## Calculated density and band gap for crystals that contain barium

For 13 crystals that contain barium, density and band gap were computed using PBEsol in Quantum ESPRESSO, and the results are collected below.

| crystal | structure | density (g/cm³) | band gap (eV) |
|---|---|---|---|
| Ba2NiPtO6 | P3m1 | 7.354 | 0.78 |
| BaHfTi2O6 | P4/mmm | 7.229 | 0.00 |
| BaSr | CsCl type | 3.401 | 0.00 |
| BaTi2O5 | C2 | 5.160 | 2.11 |
| BaScGeH | P-6m2 | 4.841 | 0.00 |
| Ba3PbO | Pm-3m | 6.584 | 0.00 |
| RbBaI3 | Pnma | 4.451 | 3.56 |
| BaCO3 | R3m | 4.445 | 4.52 |
| BaSrZrTiO6 | P4/n | 5.788 | 2.46 |
| Ba4As3 | I-43d | 5.412 | 0.00 |
| BaGaCuH6 | F-43m | 4.500 | 0.00 |
| Ba6LiBiN2 | P-6m2 | 5.070 | 0.00 |
| Ba2Cu3AgO4 | C2/m | 6.365 | 1.48 |

Here the density gives no useful hint about the band gap. Compare BaCO3 and BaGaCuH6. Their densities almost match (4.445 g/cm³, 4.500 g/cm³), while their band gaps differ clearly (4.52 eV, 0.00 eV). The density ranges from 3.401 g/cm³ for BaSr to 7.354 g/cm³ for Ba2NiPtO6.